The table lists 10 crystals that contain iridium with their density and volume per atom. Every value comes from my LDA calculations in VASP 6.6.1.

| crystal | structure | density (g/cm³) | volume per atom (Å³) |
|---|---|---|---|
| ThIr | Cmcm | 15.666 | 22.49 |
| In3Ir2 | P-3m1 | 12.865 | 18.82 |
| Al4Ir2Ru2Mo | P3m1 | 8.883 | 16.42 |
| AuIr | CsCl type | 21.082 | 15.33 |
| ZrIr3 | Cu3Au type | 18.395 | 15.07 |
| PdIrSiGe | Pm | 11.228 | 14.77 |
| Ir2W | Cmcm | 21.941 | 14.34 |
| NiPt2IrSi4 | Pm | 11.307 | 13.83 |
| NiIr | R-3m | 16.998 | 12.26 |
| NbIrRu2O8 | Cmm2 | 8.062 | 10.56 |

- I can't find any clear relation between density and volume per atom in this table.
- Density is the mean atomic mass divided by the volume per atom. With the mass in u and the volume in Å³, multiplying by 1.6605 gives g/cm³.
- The volume per atom ranges from 10.56 Å³ for NbIrRu2O8 up to 22.49 Å³ for ThIr.

The volumes here are from LDA, which usually underestimates them slightly and so overestimates the densities.